For 11 crystals that contain lanthanum, the mean nearest-neighbour distance and density were calculated with r2SCAN, using VASP. The table collects the results. Mean atomic masses are given by the formula of each crystal and are not results of the calculations.

```
crystal     structure  mean nearest-neighbour distance (Å)  density (g/cm³)  mean atomic mass (u)
LaCrTeO6        P-31c                               1.9934            5.716                    46
LaMnO3           Pnma                               2.0766            6.681                    48
La2YGaO6          R-3                               2.1007            6.519                    53
LaSi2          P4_332                               2.6389            4.862                    65
LaRu3B2        P6/mmm                               2.3451            9.444                    77
LiLaCdSbAs       Pmmm                               2.8904            6.269                    91
La2AsN           Imma                               2.8194            6.306                    92
RbLaAs           Imm2                               3.1285            4.901                   100
LaAlPb         I4_1md                               2.9333            7.348                   124
LiLaBi2        P4/nmm                               3.0834            8.154                   141
LaAlHg2       Heusler                               3.1663            9.633                   142
```

The largest mean nearest-neighbour distance belongs to LaAlHg2 (3.1663 Å), the smallest mean nearest-neighbour distance to LaCrTeO6 (1.9934 Å). As a rule, though not without exceptions, a higher mean atomic mass goes with a larger mean nearest-neighbour distance in this table. Compare LaRu3B2 with LaSi2: a higher mean atomic mass for LaRu3B2 (77 u against 65 u) comes with a smaller mean nearest-neighbour distance (2.3451 Å against 2.6389 Å).